For this exercise I calculated the minimum direct gap and surface energy of 16 films with (100) faces that contain oxygen with PBEsol, running VASP, and collected the results in the table below.

| crystal | crystal structure | film | minimum direct gap (eV) | surface energy (J/m²) |
|---|---|---|---|---|
| TiGeO4(100) | Pmn2_1 | 7.3 Å | 1.6 | 1.904 |
| ZrO2(100) | P4_2/nmc | 9.0 Å | 3.1 | 1.514 |
| NbAlO4(100) | C2/m | 17.4 Å | 3.3 | 1.488 |
| SiO2(100) | I4_1/amd | 5.3 Å | 4.2 | 1.394 |
| Mg5Zn2O7(100) | C2/m | 9.4 Å | 2.8 | 1.358 |
| IrWO4(100) | P-42_1m | 9.2 Å | 0.3 | 1.324 |
| SnO2(100) | P4_2/mnm | 11.9 Å | 1.4 | 1.287 |
| HfO2(100) | P4_2/nmc | 10.7 Å | 3.8 | 1.233 |
| TiO2(100) | P2_1/c | 9.4 Å | 2.3 | 1.212 |
| ZrSi3O8(100) | Cmmm | 9.1 Å | 1.9 | 1.200 |
| SrCaO4(100) | I422 | 12.1 Å | 2.5 | 1.002 |
| BeO(100) | P4_2/mnm | 11.5 Å | 5.9 | 0.998 |
| ScInO3(100) | C2/m | 17.2 Å | 2.2 | 0.991 |
| TiSnO4(100) | I-4m2 | 5.8 Å | 2.3 | 0.761 |
| Sr4Sb2O(100) | I4/mmm | 4.9 Å | 0.8 | 0.641 |
| Li2SnO3(100) | Cmc2_1 | 10.1 Å | 2.3 | 0.597 |

The minimum direct gap and surface energy columns show no clear relation to each other.